**Point defects in crystals that contain mercury: calculated maximum shift of a host atom, outward shift of the neighbours and gap between filled and empty levels**

The following table gives maximum shift of a host atom, outward shift of the neighbours and gap between filled and empty levels for 18 point defects in crystals that contain mercury. The values were obtained with PBEsol, as implemented in VASP.

| crystal | crystal structure | defect | max. shift of a host atom (Å) | mean outward shift of neighbours (Å) | gap between filled and empty levels (eV) |
|---|---|---|---|---|---|
| Hg4Te3Se | P-43m | Se vacancy, cell of 31 atoms | 2.824 | −0.210 | 0.02 |
| ZnHg4Te5 | R3m | Te vacancy (site 3 of 5), cell of 29 atoms | 2.369 | −0.188 | 0.00 |
| Zn3Hg2Se3S2 | R3m | Se vacancy (next to 1 Hg and 3 Zn), cell of 29 atoms | 1.583 | −0.120 | 0.24 |
| Cd2HgTeS2 | P3m1 | Te-on-Hg antisite, cell of 24 atoms | 1.448 | 0.229 | 0.05 |
| ZnHgTeSe | R3m | Se-on-Hg antisite, cell of 28 atoms | 0.977 | −0.094 | 0.00 |
| BaHg2Si2Se7 | Pc | Se-on-Si antisite (site 2 of 2), cell of 24 atoms | 0.957 | 0.264 | 0.83 |
| Zn6CdHgS8 | P3m1 | S vacancy (site 1 of 8), cell of 47 atoms | 0.533 | −0.375 | 0.83 |
| ZnHgSeSO8 | Pm | O vacancy (site 6 of 6), cell of 23 atoms | 0.499 | −0.213 | 1.82 |
| VGaHg4O8 | F222 | Hg vacancy (site 2 of 2), cell of 27 atoms | 0.465 | 0.405 | 0.00 |
| HgZnTe2 | R3m | Zn vacancy, +2.4% biaxial strain in the (0001) plane, cell of 27 atoms | 0.401 | −0.061 | 0.00 |
| HgCdTe2 | R3m | Hg vacancy (site 2 of 2), cell of 31 atoms | 0.338 | −0.265 | 0.00 |
| Zn2Hg2SeS3 | P3m1 | Zn-on-Hg antisite (next to 1 S and 3 Se), cell of 32 atoms | 0.249 | −0.163 | 0.00 |
| Zn2Hg2Te3S | Pm | S-on-Te antisite (site 2 of 3), cell of 32 atoms | 0.235 | −0.213 | 0.00 |
| ZnHgS2 | R3m | Hg-on-Zn antisite, cell of 28 atoms | 0.187 | 0.181 | 0.27 |
| MgHgTeSe | P3m1 | Se-on-Te antisite, cell of 36 atoms | 0.181 | −0.150 | 0.00 |
| MgCdHgSe3 | P3m1 | Hg-on-Mg antisite, cell of 24 atoms | 0.119 | 0.078 | 0.08 |
| Zn5HgTe6 | P3m1 | Zn-on-Te antisite (site 3 of 6), cell of 36 atoms | 0.106 | −0.093 | 0.00 |
| Cd2HgS3 | P3m1 | Hg-on-Cd antisite (site 2 of 2), cell of 24 atoms | 0.020 | 0.018 | 0.22 |

Within this set, knowing the outward shift of the neighbours of a crystal says little about its maximum shift of a host atom. The Se vacancy in Hg4Te3Se and the S-on-Te antisite in Zn2Hg2Te3S have almost the same outward shift of the neighbours (−0.210 Å and −0.213 Å) but clearly different maximum shift of a host atom (2.824 Å and 0.235 Å). The outward shift of the neighbours ranges from −0.375 Å for the S vacancy in Zn6CdHgS8 to 0.405 Å for the Hg vacancy in VGaHg4O8.